## The lattice parameter a and minimum direct gap of crystals with the wurtzite structure

We have now completed r2SCAN+D3(BJ) calculations in GPAW for 14 crystals with the wurtzite structure, and the table below gives the resulting lattice parameter a and minimum direct gap for each of them.

```json
[
  {"crystal": "BN", "a (Å)": 2.537, "minimum direct gap (eV)": 9.038},
  {"crystal": "AlN", "a (Å)": 3.102, "minimum direct gap (eV)": 5.010},
  {"crystal": "GeC", "a (Å)": 3.215, "minimum direct gap (eV)": 3.375},
  {"crystal": "BP", "a (Å)": 3.180, "minimum direct gap (eV)": 2.900},
  {"crystal": "BAs", "a (Å)": 3.353, "minimum direct gap (eV)": 2.512},
  {"crystal": "GaN", "a (Å)": 3.205, "minimum direct gap (eV)": 2.380},
  {"crystal": "AlAs", "a (Å)": 3.991, "minimum direct gap (eV)": 2.332},
  {"crystal": "GaP", "a (Å)": 3.846, "minimum direct gap (eV)": 1.776},
  {"crystal": "CdS", "a (Å)": 4.140, "minimum direct gap (eV)": 1.641},
  {"crystal": "AlSb", "a (Å)": 4.328, "minimum direct gap (eV)": 1.459},
  {"crystal": "CdTe", "a (Å)": 4.588, "minimum direct gap (eV)": 1.284},
  {"crystal": "ZnO", "a (Å)": 3.220, "minimum direct gap (eV)": 1.261},
  {"crystal": "GaAs", "a (Å)": 3.984, "minimum direct gap (eV)": 1.081},
  {"crystal": "InAs", "a (Å)": 4.282, "minimum direct gap (eV)": 0.234}
]
```

The table suggests that a larger lattice parameter a goes, more often than not, with a smaller minimum direct gap. The comparison between AlAs and ZnO runs the other way. Although the lattice parameter a of AlAs is larger, at 3.991 Å against 3.220 Å, its minimum direct gap is larger, at 2.332 eV against 1.261 eV. The 3 crystals that contain nitrogen have a mean lattice parameter a of 2.948 Å, against 3.830 Å for the remaining ones.